## Computed values of band gaps in crystals of space group C2/m that contain oxygen

GPAW was used with PBEsol to calculate band gaps. The calculations cover 6 crystals of space group C2/m that contain oxygen. The table below gives the results. Before these calculations, the structures had been relaxed with PBE. Unlike the other values, the mean atomic mass requires no calculation. The formula determines it.

| crystal | mean atomic mass (u) | band gap (eV) |
|---|---|---|
| BaTi2O5 | 39.1 | 1.852 |
| TiSi3O8 | 21.7 | 1.709 |
| Hf2In2O7 | 63.5 | 2.512 |
| LaLuCu2O4 | 63.1 | 2.368 |
| ZrSi3O8 | 25.3 | 2.931 |
| HfSi3O8 | 32.6 | 3.321 |

Knowing the mean atomic mass of a crystal in this table says little about its band gap. Going down the group in the series TiSi3O8 1.709 eV, ZrSi3O8 2.931 eV, HfSi3O8 3.321 eV, the band gap increases at every step. The band gap ranges from 1.709 eV for TiSi3O8 to 3.321 eV for HfSi3O8.